Calculated mean nearest-neighbour distance, effective electron mass and formation energy for crystals that contain cadmium

The table below gives the mean nearest-neighbour distance, effective electron mass and formation energy of 11 crystals that contain cadmium, calculated with PBEsol in SIESTA 5.4.2.

| crystal | structure | mean nearest-neighbour distance (Å) | electron mass (mₑ) | formation energy (eV/atom) |
|---|---|---|---|---|
| CdSnO3 | C2/m | 2.0780 | 0.19 | -1.38 |
| ZnCdW2O8 | P2 | 1.8946 | 1.79 | -2.10 |
| Zn2CdHgS4 | P-42m | 2.3959 | 0.12 | -0.64 |
| Cd5Se2S3 | R3m | 2.5406 | 0.09 | -0.62 |
| CdHgSn2Te4 | Cm | 2.8723 | 0.21 | -0.21 |
| ScInCdO4 | R3m | 2.1127 | 0.23 | -2.28 |
| ZnCdSnO4 | Pmma | 2.0394 | 0.15 | -1.50 |
| MgCd2HgS4 | P1 | 2.4828 | 0.15 | -0.84 |
| ZnCdHg2S4 | P3m1 | 2.4474 | 0.07 | -0.59 |
| MgV2CdO7 | C2 | 1.7896 | 2.28 | -2.38 |
| MgZnCd2O4 | Cmc2_1 | 2.0309 | 0.13 | -1.58 |

A larger effective electron mass usually goes with a lower formation energy in this table. This is a tendency, and it has exceptions. The tendency does not hold everywhere. Take CdHgSn2Te4 and MgZnCd2O4: CdHgSn2Te4 has the larger effective electron mass, 0.21 mₑ against 0.13 mₑ, but its formation energy of -0.21 eV/atom is higher than the -1.58 eV/atom of MgZnCd2O4. If we sort the table by effective electron mass, MgV2CdO7 comes out on top with 2.28 mₑ and ZnCdHg2S4 at the bottom with 0.07 mₑ.